For 10 films with (100) faces, the work function, surface energy and mean nearest-neighbour distance below were calculated with PBE using Quantum ESPRESSO.

```
crystal	crystal structure	film	work function (eV)	surface energy (J/m²)	mean nearest-neighbour distance (Å)
Zr4TiC5(100)	C2/m	4.7 Å	3.712	3.76	2.13
NbNi3(100)	I4/mmm	7.3 Å	4.518	2.55	2.50
ScNbB2(100)	Pmn2_1	9.5 Å	3.511	2.50	2.07
Ti2PdPtSi2(100)	Pmn2_1	3.8 Å	4.471	1.99	2.51
TiSi(100)	Cmmm	5.5 Å	3.921	1.61	2.65
TiGa3(100)	I4/mmm	5.7 Å	4.284	1.41	2.71
MoO2(100)	P4_2/mnm	11.7 Å	4.674	1.17	1.98
RuCS(100)	Pmn2_1	7.1 Å	4.692	0.83	1.86
CaN2(100)	I4/mmm	5.4 Å	2.603	0.53	1.63
Sn(100)	I4_1/amd	17.8 Å	4.027	0.38	3.02
```

The surface energy ranges from 0.38 J/m² for Sn(100) to 3.76 J/m² for Zr4TiC5(100). Knowing the surface energy says little here about the work function.